Point defects in crystals that contain sulfur: defect formation energy and density of states near the Fermi level

Calculations with VASP 6.6.1 at the r2SCAN level have now been completed for 9 point defects in crystals that contain sulfur, and the table gives their defect formation energy and density of states near the Fermi level.

```
crystal  crystal structure                                      defect  defect formation energy (eV)  DOS within 0.4 eV of the Fermi level (states/eV per atom)
TaMoS4                   –         Ta vacancy, sheet, cell of 35 atoms                          7.58                                                        0.5
Cd2SeS                R-3m                 S vacancy, cell of 27 atoms                          2.65                                                        0.1
TlNi2S2             I4/mmm         Tl-on-Ni antisite, cell of 25 atoms                          2.28                                                        0.8
GaCuS2              P4/mmm          S-on-Cu antisite, cell of 32 atoms                          1.96                                                        0.3
CoS2                  Pa-3                Co vacancy, cell of 23 atoms                          1.57                                                        0.3
Cu3AsS4              P-43m                 S vacancy, cell of 31 atoms                          0.95                                                        0.3
NaCu4S4              P-3m1  Cu vacancy (4-fold site), cell of 35 atoms                          0.93                                                        0.3
Sc3S2                 R-3m                 S vacancy, cell of 34 atoms                          0.25                                                        0.8
Nb3S4               P6_3/m           He interstitial, cell of 29 atoms                          0.01                                                        0.4
```

Across these crystals, density of states near the Fermi level does not follow defect formation energy in any obvious way. Among these crystals, the Ta vacancy in TaMoS4 has the highest defect formation energy (7.58 eV) and the He interstitial in Nb3S4 the lowest (0.01 eV).